### Minimum direct gaps of crystals of space group Imm2

The 11 crystals of space group Imm2 in the table come with their minimum direct gaps. These are HSE06@PBE results from GPAW. The geometries come from an earlier relaxation with PBE. The mean atomic mass follows directly from each formula.

```
crystal     minimum direct gap (eV)  mean atomic mass (u)
ZnCdHgTe3                      0.85                   127
Zn2HgTe3                       1.03                   119
Cs2SnI4Br2                     1.25                   117
CsTlIF2                        2.88                   100
CsTlBrF2                       3.56                    91
ZnCd4Se5                       1.35                    91
CsTlClF2                       3.94                    82
SiGe5                          0.74                    65
AlGa2P2N                       1.09                    40
Ca6SiGeO2                      0.82                    37
CaHfAl2O6                      6.05                    37
```

CaHfAl2O6 has the largest minimum direct gap here (6.05 eV). SiGe5 has the smallest (0.74 eV). The minimum direct gap does not follow the mean atomic mass in any obvious way. One element moves down its group in CsTlClF2 3.94 eV, CsTlBrF2 3.56 eV, CsTlIF2 2.88 eV. Each step lowers the minimum direct gap.